For 8 crystals of four elements we calculated effective hole mass and volume per atom with r2SCAN, using GPAW, and collected the results in the table.

```json
[
  {"crystal": "Mg4SiGeO8 (P3m1)", "hole mass (mₑ)": 3.74, "volume per atom (Å³)": 10.77},
  {"crystal": "BaSn2PbO6 (Amm2)", "hole mass (mₑ)": 1.40, "volume per atom (Å³)": 13.88},
  {"crystal": "Sr2AlSbO6 (Fm-3m)", "hole mass (mₑ)": 0.98, "volume per atom (Å³)": 11.74},
  {"crystal": "MgZn4CdO6 (Cmmm)", "hole mass (mₑ)": 0.69, "volume per atom (Å³)": 10.33},
  {"crystal": "Li2ScBiS4 (C2/m)", "hole mass (mₑ)": 0.67, "volume per atom (Å³)": 19.89},
  {"crystal": "ZnPbSeS (Pmm2)", "hole mass (mₑ)": 0.54, "volume per atom (Å³)": 28.12},
  {"crystal": "Al2CuAgTe4 (Aem2)", "hole mass (mₑ)": 0.50, "volume per atom (Å³)": 29.12},
  {"crystal": "CdPbTeS (R3m)", "hole mass (mₑ)": 0.46, "volume per atom (Å³)": 27.04}
]
```

- There is a tendency for the effective hole mass to be smaller in crystals whose volume per atom is larger.
- The tendency does not hold for BaSn2PbO6 and MgZn4CdO6. The volume per atom of BaSn2PbO6 is larger, at 13.88 Å³ against 10.33 Å³, but its effective hole mass is larger: 1.40 mₑ against 0.69 mₑ.
- Averaged over the 4 crystals that contain oxygen, the volume per atom is 11.68 Å³, against 26.04 Å³ for the rest.
- Of all entries, Al2CuAgTe4 has the largest volume per atom (29.12 Å³) and MgZn4CdO6 the smallest volume per atom (10.33 Å³).